Calculated Young's modulus and formation energy for crystals of space group Pm-3m that contain tellurium

Below are the Young's modulus and formation energy of 6 crystals of space group Pm-3m that contain tellurium, all computed with r2SCAN using the unnamed plane-wave code.

```
crystal   Young's modulus (GPa)  formation energy (eV/atom)
Cd3PbTe4                     63                       -0.40
CdPb3Te4                     57                       -0.46
Li3TlTe3                     30                       -0.61
Na3TlTe3                     18                       -0.65
Sr4Te3S                      60                       -2.08
Sr4TeS3                      75                       -2.29
```

Cd3PbTe4 tops the table in formation energy with -0.40 eV/atom, while Sr4TeS3 is at the bottom with -2.29 eV/atom. In this table, Young's modulus and formation energy show no clear relation.